# Net spin moment per atom and mean nearest-neighbour distance across crystals that contain vanadium

The table below lists net spin moment per atom and mean nearest-neighbour distance for 14 crystals that contain vanadium. All values were calculated with r2SCAN in the unnamed plane-wave code.

```
crystal           net moment per atom (μB)  mean nearest-neighbour distance (Å)
HfV3O8 (Pm)                           0.25                                1.793
NbV3O8 (Cm)                           0.33                                1.845
VSnO4 (Cmmm)                          0.17                                1.943
VO (P-62m)                            0.51                                1.952
HfVO4 (Cmmm)                          0.17                                1.952
Hf3VN4 (Pmmm)                         0.27                                2.222
V3GeS8 (Immm)                         0.25                                2.327
NbVS4 (P2_1/c)                        0.33                                2.395
NbVSe4 (P2_1/c)                       0.33                                2.535
HfV3Co4 (Im-3m)                       0.91                                2.568
VCu3 (P6_3/mmc)                       0.63                                2.569
Ca3VAs2C (P-6m2)                      0.33                                2.590
VRh (CsCl type)                       0.98                                2.625
VZn3 (Fmmm)                           0.61                                2.638
```

For the 5 crystals that contain oxygen, I get a mean net spin moment per atom of 0.29 μB. The remaining ones give 0.52 μB. Crystals with a larger net spin moment per atom mostly have a larger mean nearest-neighbour distance as well. It is a tendency, not a strict rule. Against this, NbV3O8 has a larger net spin moment per atom than V3GeS8 (0.33 μB against 0.25 μB). Its mean nearest-neighbour distance, 1.845 Å, is smaller than that of V3GeS8, 2.327 Å.